Listed here are the work function and density of states near the Fermi level of 9 films with (110) faces, as obtained from vdW-DF-cx calculations run in VASP. All structures come from a preceding relaxation carried out with r2SCAN.

| crystal | crystal structure | film | work function (eV) | DOS within 0.2 eV of the Fermi level (states/eV per atom) |
|---|---|---|---|---|
| Hf2TiC3(110) | I4/mmm | 11.3 Å | 4.31 | 0.153 |
| ZrTi2CN2(110) | I4mm | 8.7 Å | 3.04 | 0.276 |
| InAs(110) | rock salt | 8.0 Å | 4.84 | 0.421 |
| AlRu2W(110) | Heusler | 4.3 Å | 4.86 | 0.554 |
| AlPt(110) | CsCl type | 4.3 Å | 5.10 | 0.592 |
| HfAl(110) | Cmcm | 12.3 Å | 3.37 | 0.926 |
| ZnRu2Ge(110) | P4/mmm | 6.3 Å | 4.85 | 1.225 |
| PtRu(110) | P4/mmm | 5.7 Å | 5.32 | 1.404 |
| NiRu(110) | P4/mmm | 7.2 Å | 5.14 | 1.738 |

The largest work function in the table belongs to PtRu(110), at 5.32 eV. The smallest belongs to ZrTi2CN2(110), at 3.04 eV. In most cases, the crystals with a higher density of states near the Fermi level are also those with a larger work function. Compare HfAl(110) with InAs(110). The density of states near the Fermi level of HfAl(110) is higher (0.926 states/eV per atom against 0.421 states/eV per atom), while its work function is smaller (3.37 eV against 4.84 eV), contrary to the tendency. Another such case is ZnRu2Ge(110) compared with AlPt(110). The density of states near the Fermi level of ZnRu2Ge(110), 1.225 states/eV per atom, is higher than the 0.592 states/eV per atom found for AlPt(110), yet the work function of ZnRu2Ge(110) (4.85 eV) is smaller than that of AlPt(110) (5.10 eV).